## Calculated Fermi velocity and density of states near the Fermi level of crystals of space group Fmmm

For 6 crystals of space group Fmmm I have computed the Fermi velocity and density of states near the Fermi level with PBE, using SIESTA. The results are collected in the table below. The geometries come from an earlier relaxation with PBEsol. Note that only the mean atomic mass is not calculated here: it is determined by the formula.

| crystal | mean Fermi velocity (×10⁵ m/s) | mean atomic mass (u) | DOS within 0.2 eV of the Fermi level (states/eV per atom) |
|---|---|---|---|
| MnFe2 | 3.090 | 55.54 | 1.09 |
| Ta2W | 5.693 | 181.91 | 0.91 |
| Nb2W | 5.782 | 123.22 | 0.89 |
| Re2W | 6.814 | 185.42 | 0.89 |
| WMo2 | 7.380 | 125.25 | 0.57 |
| TaW2 | 7.849 | 182.88 | 0.44 |

Of the crystals in the table, MnFe2 has the highest density of states near the Fermi level, 1.09 states/eV per atom, and TaW2 the lowest, 0.44 states/eV per atom. By and large, Fermi velocity and density of states near the Fermi level run against each other in this table.